The following table gives the elastic constant C12, minimum optical phonon frequency and transverse speed of sound for 13 crystals of space group P3m1. Every entry is the result of a PET-OMat-S calculation performed with UPET.

\begin{tabular}{lrrr}
\hline
crystal & C12 (GPa) & min. optical phonon at Γ (cm⁻¹) & transverse speed of sound (km/s) \\
\hline
Zr2VCN2 & 147 & 126 & 4.66 \\
TaV2SiC2 & 122 & 67 & 4.07 \\
Al3NiCuRu & 113 & 124 & 2.20 \\
CoCuAg & 108 & 73 & 2.18 \\
Y2MgAu2Sn & 77 & 56 & 1.62 \\
Al5GaAs3N3 & 53 & 50 & 3.36 \\
Al3Ga2InP6 & 49 & 45 & 3.61 \\
Mg5HgS6 & 46 & 29 & 2.47 \\
Be3Cd3TeS5 & 41 & 17 & 2.05 \\
Cd2TeS & 34 & 34 & 1.63 \\
MgPb2Se2S & 34 & 44 & 1.94 \\
In4Au3Sn2 & 33 & 27 & 1.29 \\
Cd2Hg2Te3Se & 29 & 20 & 1.42 \\
\hline
\end{tabular}

By and large, minimum optical phonon frequency and elastic constant C12 move in the same direction in this table. Consider MgPb2Se2S and Mg5HgS6. The minimum optical phonon frequency is 44 cm⁻¹ for MgPb2Se2S and 29 cm⁻¹ for Mg5HgS6, so MgPb2Se2S has the higher minimum optical phonon frequency. Its elastic constant C12, however, is lower: 34 GPa, as against 46 GPa.

The 3 crystals that contain cadmium have a mean minimum optical phonon frequency of 24 cm⁻¹, the others one of 64 cm⁻¹. No crystal in the table exceeds Zr2VCN2 in minimum optical phonon frequency (126 cm⁻¹), and none falls below Be3Cd3TeS5 (17 cm⁻¹).